# Computed data for point defects in crystals that contain platinum: change in volume per atom and distance to the site's neighbours

The table lists the calculated change in volume per atom and distance to the site's neighbours of 11 point defects in crystals that contain platinum, obtained with CHGNet 0.3.0 in the chgnet package.

| crystal | crystal structure | defect | change in volume (%) | mean distance to neighbours (Å) |
|---|---|---|---|---|
| VPtSi | half-Heusler | 25% Al | 1.4 | 2.57 |
| Pt2Ru3 | I4/mmm | 25% Pd, −0.8% biaxial strain in the (001) plane | −0.1 | 2.81 |
| PdPtSi2 | P2_1/m | 12.5% Ag | 0.4 | 2.75 |
| Pt2Ge | P31m | Bi-doped, cell of 54 atoms | 2.8 | 2.99 |
| Pt8Si7Ge | Pm | 14.3% As | 3.9 | 2.92 |
| Cu3Pt | Cu3Au type | 25% Fe | −1.7 | 2.60 |
| TiPtSi | half-Heusler | Cu-doped, cell of 24 atoms | −1.7 | 2.48 |
| PtMo | Pmma | 12.5% Au | 1.3 | 2.86 |
| AlPt | P2_13 | Au-doped, cell of 64 atoms | 0.3 | 2.69 |
| PdPt3 | Cu3Au type | 11.1% Cd | 0.7 | 2.85 |
| GdPt2Sn | P6_3/mmc | 12.5% Al | −1.0 | 2.65 |

The distance to the site's neighbours ranges from 2.48 Å for Cu-doped TiPtSi to 2.99 Å for Bi-doped Pt2Ge. Crystals with a larger distance to the site's neighbours tend to have a larger change in volume per atom. Compared with VPtSi with 25% Al, Pt2Ru3 with 25% Pd has the larger distance to the site's neighbours (2.81 Å against 2.57 Å), yet its change in volume per atom is smaller, at −0.1 % against 1.4 %.